The following table gives the electron affinity, ionisation energy and band gap for 8 sheets that contain selenium. The values are results of PBE+rVV10L calculations run in VASP 6.6.1. The geometries were not optimized with the present method. They had been relaxed with PBE+D3(BJ) in advance.

\begin{tabular}{lrrrr}
\hline
crystal & form & electron affinity (eV) & ionisation energy (eV) & band gap (eV) \\
\hline
Sn3Se4S2 & 2 layers & 5.276 & 6.02 & 0.742 \\
HfSeS & single layer & 5.032 & 5.75 & 0.714 \\
Bi2Se3 & 2 layers & 5.120 & 5.60 & 0.475 \\
Bi2TeSe2 & parallel, Se over Bi & 4.753 & 5.57 & 0.815 \\
ZrSe2 & 4 layers & 5.326 & 5.49 & 0.163 \\
HfSe2 & 4 layers & 5.129 & 5.45 & 0.323 \\
PtSe2 & turned 180°, Se over Se & 4.545 & 5.38 & 0.830 \\
GaSe & 4 layers & 4.157 & 5.25 & 1.090 \\
\hline
\end{tabular}

Of all crystals listed, ZrSe2 shows the largest electron affinity (5.326 eV). At the other end of the range stands GaSe, with 4.157 eV. Crystals with a larger band gap tend to have a smaller electron affinity, although the relation is not strict. A counterexample is provided by Sn3Se4S2 and Bi2Se3. The former has the larger band gap, 0.742 eV as opposed to 0.475 eV, but the larger electron affinity, 5.276 eV as opposed to 5.120 eV.